# Crystals that contain vanadium: calculated net spin moments per atom

We used SIESTA 5.4.2 with LDA+U to calculate the net spin moments per atom of 8 crystals that contain vanadium, and the table summarizes what came out. Each structure was first relaxed with PBEsol, and these calculations started from the result. The mean atomic mass is not a result of the calculations but follows directly from the formula.

| crystal | structure | net moment per atom (μB) | mean atomic mass (u) |
|---|---|---|---|
| VMnPb3O8 | R3m | 0.154 | 65.8 |
| Ca3VSe4 | Pm-3m | 0.000 | 60.9 |
| Ba3VMnO8 | R3m | 0.154 | 49.7 |
| Sr3VMnO8 | R3m | 0.154 | 38.2 |
| VMnCuO4 | Cmcm | 0.714 | 33.3 |
| Ca3VO4 | Pm-3m | 0.000 | 29.4 |
| V2CuO6 | P-1 | 0.111 | 29.0 |
| V2AsPO8 | I-4 | 0.333 | 28.0 |

Across this set, knowing the net spin moment per atom of a crystal says little about its mean atomic mass. Calculations of this kind leave open whether every crystal here can be made, and some of them exist only on paper.